**Formation energy, mean nearest-neighbour distance and density for crystals of space group P6_3/mmc that contain nitrogen**

This table gives the formation energy, mean nearest-neighbour distance and density of 6 crystals of space group P6_3/mmc that contain nitrogen. The values come from PET-MAD-S 1.6 calculations run in UPET. The mean atomic mass is not a result of the calculations. It follows from the formula.

| crystal | formation energy (eV/atom) | mean nearest-neighbour distance (Å) | mean atomic mass (u) | density (g/cm³) |
|---|---|---|---|---|
| Ti2AlN | −1.3102 | 2.2646 | 34.2 | 4.315 |
| Zr4AlN3 | −1.6039 | 2.3676 | 54.2 | 6.295 |
| ZrMo2N3 | −0.7988 | 2.1751 | 54.2 | 8.483 |
| Hf2SN2 | −2.0284 | 2.2512 | 83.4 | 9.762 |
| TaMo2N3 | −0.7075 | 2.1915 | 69.1 | 11.173 |
| Re2N | −0.0609 | 2.1660 | 128.8 | 18.805 |

As a rule, a higher density comes with a smaller mean nearest-neighbour distance. The trend is clear but not strict. Against the trend, the mean nearest-neighbour distance of Zr4AlN3 is larger than that of Ti2AlN, at 2.3676 Å against 2.2646 Å. This holds although the density of Zr4AlN3 is higher, at 6.295 g/cm³ against 4.315 g/cm³. The mean nearest-neighbour distance ranges from 2.1660 Å for Re2N to 2.3676 Å for Zr4AlN3.